# Calculated Fermi velocity and density of states near the Fermi level of crystals that contain zirconium

We calculated the Fermi velocity and density of states near the Fermi level for 12 crystals that contain zirconium using r2SCAN in VASP 6.6.1, and the results are gathered in the table. The geometries used here come from an earlier relaxation with PBEsol, not with the method that produced the tabulated values.

| crystal | structure | mean Fermi velocity (×10⁵ m/s) | DOS within 0.2 eV of the Fermi level (states/eV per atom) |
|---|---|---|---|
| ZrTa2 | I4/mmm | 4.0 | 1.19 |
| ZrTi | P-3m1 | 2.8 | 0.86 |
| Zr3Al | Cu3Au type | 3.3 | 0.70 |
| ZrMoCN | P3m1 | 3.4 | 0.67 |
| ZrAl | Cmcm | 4.5 | 0.62 |
| MgZrGaRu | F-43m | 4.6 | 0.58 |
| ZrRuN2 | P4/mmm | 3.5 | 0.56 |
| Zr2HC | R-3m | 4.5 | 0.47 |
| ZrO | rock salt | 8.2 | 0.47 |
| ZrTaN2 | P4/mmm | 9.5 | 0.38 |
| ZrVN2 | P-3m1 | 4.0 | 0.33 |
| ZrHfN2 | P4/mmm | 10.8 | 0.29 |

As a rough rule in this set, the higher the Fermi velocity, the lower the density of states near the Fermi level, with some pairs breaking the pattern. Compare MgZrGaRu with ZrVN2. The Fermi velocity is 4.6 ×10⁵ m/s for MgZrGaRu and 4.0 ×10⁵ m/s for ZrVN2, so MgZrGaRu has the higher Fermi velocity. Even so, its density of states near the Fermi level is higher: 0.58 states/eV per atom against 0.33 states/eV per atom. The density of states near the Fermi level spans a range from 0.29 states/eV per atom for ZrHfN2 up to 1.19 states/eV per atom for ZrTa2, which mark the lowest and highest values in the set. For the 5 entries that contain nitrogen, the density of states near the Fermi level averages 0.45 states/eV per atom. For all other entries the average is 0.70 states/eV per atom.